Crystals of three elements and their minimum direct gap, formation energy and effective electron mass

The table lists the minimum direct gap, formation energy and effective electron mass of 13 crystals of three elements. All values were calculated with PBEsol in VASP.

```
crystal,minimum direct gap (eV),formation energy (eV/atom),electron mass (mₑ)
CsZnSb (P-6m2),0.541,-0.3713,0.050
YIn5N6 (P31m),0.521,-0.2898,0.090
MgCd3S4 (Pm),1.521,-0.8194,0.162
NaSrP (half-Heusler),1.804,-0.7887,0.209
Mg4Cd3O7 (Imm2),1.183,-1.9642,0.241
Sr3PbO4 (Pm-3m),1.490,-2.4076,0.313
K4Br2O (I4/mmm),0.987,-1.5348,0.382
CsSrCl3 (cubic perovskite),5.145,-2.3276,0.407
Sr2OF2 (Cmmm),3.057,-3.2405,0.536
Al3InS6 (Cm),1.413,-0.9259,0.552
AgBiF4 (Pmn2_1),2.120,-1.9241,0.615
Y5AlN6 (P31m),1.589,-1.6223,0.707
LaLuO3 (Pnma),4.161,-3.5804,1.880
```

A higher formation energy usually means a smaller effective electron mass in this table. The link is a tendency, not an exact one. An exception appears with Al3InS6 and Mg4Cd3O7. Of the two, Al3InS6 has the higher formation energy: -0.9259 eV/atom versus -1.9642 eV/atom. Its effective electron mass, however, is larger: 0.552 mₑ versus 0.241 mₑ. Likewise, compare Y5AlN6 with Sr3PbO4. The formation energy of Y5AlN6 is -1.6223 eV/atom, and that of Sr3PbO4 is -2.4076 eV/atom. The higher formation energy belongs to Y5AlN6. The effective electron mass of Y5AlN6 is nevertheless larger, with 0.707 mₑ against 0.313 mₑ. The range of the effective electron mass runs from 0.050 mₑ for CsZnSb to 1.880 mₑ for LaLuO3.